The table below lists the band gap and mean nearest-neighbour distance of 11 crystals that contain carbon, as calculated with PBE+D3(BJ) in GPAW. The mean atomic mass needs no calculation of this kind, since it follows from the formula alone.

| crystal | mean atomic mass (u) | band gap (eV) | mean nearest-neighbour distance (Å) |
|---|---|---|---|
| TaSbC2 (P6_3mc) | 82 | 0.00 | 2.098 |
| SnC (P6_3/mmc) | 65 | 0.00 | 2.064 |
| NbBiC2 (P3m1) | 81 | 0.00 | 2.186 |
| GeC3 (Pmm2) | 27 | 0.69 | 1.539 |
| GeC (P6_3/mmc) | 42 | 0.96 | 1.873 |
| SiC (P6_3/mmc) | 20 | 1.00 | 1.786 |
| Be2C (antifluorite) | 10 | 1.17 | 1.860 |
| Ge2CO2 (I-4m2) | 38 | 1.39 | 1.854 |
| GeC (zinc blende) | 42 | 1.63 | 1.986 |
| CdCO3 (R-3c) | 34 | 2.78 | 1.499 |
| ZnCO3 (R-3c) | 25 | 3.68 | 1.460 |

In the series SiC 1.00 eV, GeC (P6_3/mmc) 0.96 eV, SnC 0.00 eV, only one element changes, moving down its group, and the band gap falls at each step. Crystals with a larger mean nearest-neighbour distance mostly have a smaller band gap.

Not every pair fits, however. For GeC (zinc blende) and GeC3 the mean nearest-neighbour distance is 1.986 Å and 1.539 Å, and the band gap is 1.63 eV and 0.69 eV, so the larger mean nearest-neighbour distance here goes with the larger band gap. Among the crystals listed, 3 contain oxygen. Their band gap averages 2.62 eV, compared with 0.68 eV for the others.

Calculations with PBE+D3(BJ) generally underestimate band gaps compared with measurement.